The table below holds the elastic constant C11 and Young's modulus of 8 crystals of 5 elements. All values were calculated with PBE in VASP. These calculations say nothing about whether all the crystals can be made. Some of them exist only on paper.

| crystal | C11 (GPa) | Young's modulus (GPa) |
|---|---|---|
| CsRbPtBr3Cl3 (R3m) | 16.42 | 12.72 |
| MgZnSiGeO6 (R3) | 359.28 | 203.75 |
| LaYAlGaO6 (R3) | 309.87 | 215.33 |
| ZnCdGeSnO6 (R3) | 210.36 | 80.20 |
| MgZnSiSnO6 (R3) | 287.37 | 152.21 |
| BaNaTiBiO6 (F-43m) | 256.96 | 188.18 |
| ZrHfTiSiO8 (I-4m2) | 346.97 | 196.85 |
| HfTiSiGeO8 (I-4m2) | 358.77 | 241.09 |

A higher elastic constant C11 mostly goes with a higher Young's modulus. An exception is MgZnSiGeO6: its elastic constant C11 is higher than that of LaYAlGaO6 (359.28 GPa against 309.87 GPa), yet its Young's modulus is lower (203.75 GPa against 215.33 GPa).